## Values of mean nearest-neighbour distance and density of states near the Fermi level across crystals that contain germanium

The table lists the mean nearest-neighbour distance and density of states near the Fermi level of 12 crystals that contain germanium, calculated with r2SCAN in VASP 6.6.1. Mean atomic masses follow from the composition and are not outputs of the calculations.

```
crystal,structure,mean nearest-neighbour distance (Å),mean atomic mass (u),DOS within 0.2 eV of the Fermi level (states/eV per atom)
W3Si5Ge,Cm,2.59,84.95,0.08
Ta2SiGe3,C2,2.58,101.31,0.27
Ru2SiGe,P4/mmm,2.55,75.71,0.15
In2GeS4,I-4m2,2.55,61.50,0.12
Si3Ge2Sn5,R3m,2.54,82.31,0.07
NbGe,zinc blende,2.52,82.77,0.97
CuGe2Te2Se,Imm2,2.52,90.50,0.45
Li2CdGe,P-6m2,2.49,49.73,0.46
ZrNiPt2Ge4,Pm,2.47,103.82,0.47
TiNi3Si3Ge,Pm,2.36,47.60,0.50
Ge4SnC,P3m1,2.27,70.21,0.13
SnGeSiC,R3m,2.10,57.86,0.02
```

At the extremes of density of states near the Fermi level lie NbGe, with 0.97 states/eV per atom, and SnGeSiC, with 0.02 states/eV per atom. No consistent trend connects the mean nearest-neighbour distance with the density of states near the Fermi level here.